**On the work function, maximum atomic spin moment and mean nearest-neighbour distance of films with (11-20) faces**

Below are work function, maximum atomic spin moment and mean nearest-neighbour distance of 14 films with (11-20) faces, all computed with PBEsol using Quantum ESPRESSO 7.5.

| crystal | crystal structure | film | work function (eV) | max. spin moment of an atom (μB) | mean nearest-neighbour distance (Å) |
|---|---|---|---|---|---|
| MnNiTe2(11-20) | R-3m | 5.7 Å | 4.255 | 3.98 | 2.5850 |
| CrTe(11-20) | NiAs type | 8.1 Å | 4.301 | 3.51 | 2.7136 |
| FeCo(11-20) | R-3m | 6.2 Å | 4.374 | 2.89 | 2.3972 |
| FeNi(11-20) | R-3m | 3.7 Å | 4.394 | 2.87 | 2.3587 |
| CoNi(11-20) | WC type | 7.4 Å | 4.535 | 1.96 | 2.3710 |
| Co2Cu3Ru(11-20) | – | 7 Å, Ru at the surface | 4.601 | 1.80 | 2.4109 |
| FeTe(11-20) | NiAs type | 8.0 Å | 4.604 | 2.09 | 2.5277 |
| MnTe(11-20) | wurtzite | 8.9 Å | 4.617 | 4.33 | 2.6701 |
| NiCu(11-20) | WC type | 3.7 Å | 4.638 | 0.65 | 2.3555 |
| Ni2Pd(11-20) | CdI2 type | 6.5 Å | 4.688 | 0.86 | 2.4056 |
| CoPd(11-20) | WC type | 7.9 Å | 4.691 | 2.06 | 2.4202 |
| FePt(11-20) | R-3m | 6.7 Å | 4.754 | 3.08 | 2.5651 |
| NiPd(11-20) | R-3m | 5.3 Å | 4.790 | 0.97 | 2.4619 |
| CoNiPt(11-20) | P3m1 | 3.9 Å | 4.957 | 2.05 | 2.3812 |

Values of maximum atomic spin moment run from 0.65 μB (NiCu(11-20)) up to 4.33 μB (MnTe(11-20)). A larger maximum atomic spin moment mostly goes with a larger mean nearest-neighbour distance. An exception: FeNi(11-20) has the larger maximum atomic spin moment (2.87 μB against 0.97 μB for NiPd(11-20)) but a smaller mean nearest-neighbour distance (2.3587 Å against 2.4619 Å).